Below are the lattice parameter a, width of the top valence band and c/a ratio of 9 crystals with the wurtzite structure. The values come from PBEsol calculations done in the unnamed plane-wave code, not from measurement.

\begin{tabular}{lrrr}
\hline
crystal & a (Å) & top valence band width (eV) & c/a \\
\hline
MgTe & 4.561 & 1.4 & 1.625 \\
CuI & 4.187 & 1.5 & 1.647 \\
CdSe & 4.302 & 1.8 & 1.632 \\
ZnO & 3.230 & 1.8 & 1.615 \\
ZnS & 3.782 & 2.2 & 1.641 \\
AlN & 3.114 & 2.4 & 1.600 \\
InP & 4.149 & 2.4 & 1.642 \\
SiGe & 3.900 & 3.5 & 1.652 \\
SiC & 3.076 & 3.9 & 1.641 \\
\hline
\end{tabular}

In most cases, the crystal with the larger lattice parameter a has the smaller width of the top valence band. Against the tendency, the width of the top valence band of InP is larger than that of ZnO (2.4 eV against 1.8 eV), even though InP has the larger lattice parameter a (4.149 Å against 3.230 Å). The lattice parameter a ranges from 3.076 Å for SiC to 4.561 Å for MgTe.